Listed below are the mean nearest-neighbour distance, work function, surface energy and density of states near the Fermi level of 7 films that contain nickel, as calculated with vdW-DF-C09 in SIESTA 5.4.2.

| crystal | crystal structure | film | mean nearest-neighbour distance (Å) | work function (eV) | surface energy (J/m²) | DOS within 0.2 eV of the Fermi level (states/eV per atom) |
|---|---|---|---|---|---|---|
| BaNi2P2(100) | I4/mmm | 7.9 Å | 2.41 | 3.49 | 1.3 | 0.85 |
| In2Ni3Bi2(001) | C2/m | 10.2 Å | 2.58 | 4.13 | 1.1 | 0.64 |
| Ga4Ni3(001) | C2/m | 9.3 Å | 2.39 | 4.31 | 1.6 | 0.53 |
| InNi2Sn(110) | Heusler | 6.7 Å | 2.65 | 4.38 | 1.1 | 0.59 |
| Ni2Cu5(100) | C2/m | 4.1 Å | 2.43 | 4.53 | 2.7 | 0.87 |
| Ni2Pt(100) | Immm | 5.3 Å | 2.47 | 4.59 | 3.0 | 1.94 |
| NiS(10-10) | NiAs type | 11.8 Å | 2.32 | 5.29 | 1.0 | 0.71 |

At the top end of the mean nearest-neighbour distance range stands InNi2Sn(110) with 2.65 Å. The bottom end is NiS(10-10) with 2.32 Å. Sorting the entries by work function does not put them in any recognisable order of mean nearest-neighbour distance.